### Values of work function and density of states near the Fermi level for films that contain ruthenium

The table lists the work function and density of states near the Fermi level of 10 films that contain ruthenium, calculated with PBEsol in GPAW 26.7.0.

\begin{tabular}{lrrrr}
\hline
crystal & crystal structure & film & work function (eV) & DOS within 0.2 eV of the Fermi level (states/eV per atom) \\
\hline
CoNiCuRu(100) & I-4m2 & 7.1 Å & 5.080 & 1.62 \\
NiRu3(110) & Pmmm & 6.5 Å & 5.163 & 1.21 \\
RuMo(11-20) & WC type & 5.5 Å & 4.419 & 1.17 \\
Pt4Ru(001) & – & 14 Å, Pt at the surface & 5.001 & 1.13 \\
TiCuRu2(110) & P4/mmm & 4.3 Å & 4.193 & 0.94 \\
RuSn2(101) & I4/mcm & 4.2 Å & 4.542 & 0.87 \\
AlGaNiRu(110) & P4mm & 4.2 Å & 4.827 & 0.85 \\
CuRuBC(010) & Amm2 & 7.0 Å & 4.914 & 0.73 \\
SrRu2As2(100) & I4/mmm & 6.3 Å & 4.020 & 0.64 \\
Zr5Pt2Ru3(110) & – & 11 Å, Pt at the surface & 3.937 & 0.45 \\
\hline
\end{tabular}

The table shows a broad positive relation between density of states near the Fermi level and work function: a higher density of states near the Fermi level usually accompanies a larger work function. An exception is RuMo(11-20): its density of states near the Fermi level is higher than that of CuRuBC(010) (1.17 states/eV per atom against 0.73 states/eV per atom), yet its work function is smaller (4.419 eV against 4.914 eV). TiCuRu2(110) and AlGaNiRu(110) also depart from the tendency. TiCuRu2(110) has the higher density of states near the Fermi level (0.94 states/eV per atom against 0.85 states/eV per atom), but its work function, 4.193 eV, is smaller than that of AlGaNiRu(110), 4.827 eV. Extremes of work function: maximum 5.163 eV (NiRu3(110)), minimum 3.937 eV (Zr5Pt2Ru3(110)).